Electron affinity, ionisation energy and minimum direct gap of films that contain oxygen

Below are calculated values of the electron affinity, ionisation energy and minimum direct gap for 11 films that contain oxygen, obtained with r2SCAN in VASP. Before the calculations, the structures were relaxed with a different method, PBE.

| crystal | crystal structure | film | electron affinity (eV) | ionisation energy (eV) | minimum direct gap (eV) |
|---|---|---|---|---|---|
| TaNbO5(010) | Cm | 7.7 Å | 3.95 | 6.8 | 3.214 |
| HfO2(001) | I4_1/amd | 13.2 Å | 2.15 | 6.1 | 4.130 |
| SiCO4(110) | C222_1 | 4.5 Å | 1.86 | 9.0 | 7.265 |
| MgGeO3(100) | C2/m | 11.6 Å | 4.89 | 7.1 | 2.264 |
| MgO(0001) | P6_3/mmc | 10.6 Å | 1.87 | 5.8 | 4.016 |
| SiGeO4(010) | P2_1/c | 8.7 Å | 5.45 | 8.9 | 3.422 |
| Pb2O3(010) | P2_1/c | 5.8 Å | 4.42 | 5.9 | 1.495 |
| BaMgC2O6(11-20) | R-3m | 7.6 Å | 2.36 | 6.7 | 4.402 |
| LiGaO2(110) | P4/mmm | 6.4 Å | 4.84 | 5.9 | 1.528 |
| LiBiO3(11-20) | R-3c | 8.2 Å | 7.19 | 7.6 | 0.395 |
| GeO2(001) | Pa-3 | 7.1 Å | 6.36 | 8.4 | 2.011 |

The largest minimum direct gap in the table belongs to SiCO4(110), at 7.265 eV, while LiBiO3(11-20) has the smallest, at 0.395 eV. As a rule, though not in every case, the crystals with a larger minimum direct gap are those with a smaller electron affinity.

SiGeO4(010) and Pb2O3(010) go against this tendency: with a minimum direct gap of 3.422 eV, SiGeO4(010) exceeds Pb2O3(010) (1.495 eV) in this respect, yet its electron affinity, 5.45 eV, is larger than that of Pb2O3(010), 4.42 eV. The comparison of BaMgC2O6(11-20) and MgO(0001) does not fit the tendency either, since BaMgC2O6(11-20) has the larger minimum direct gap, 4.402 eV against 4.016 eV, while its electron affinity is larger, 2.36 eV against 1.87 eV for MgO(0001).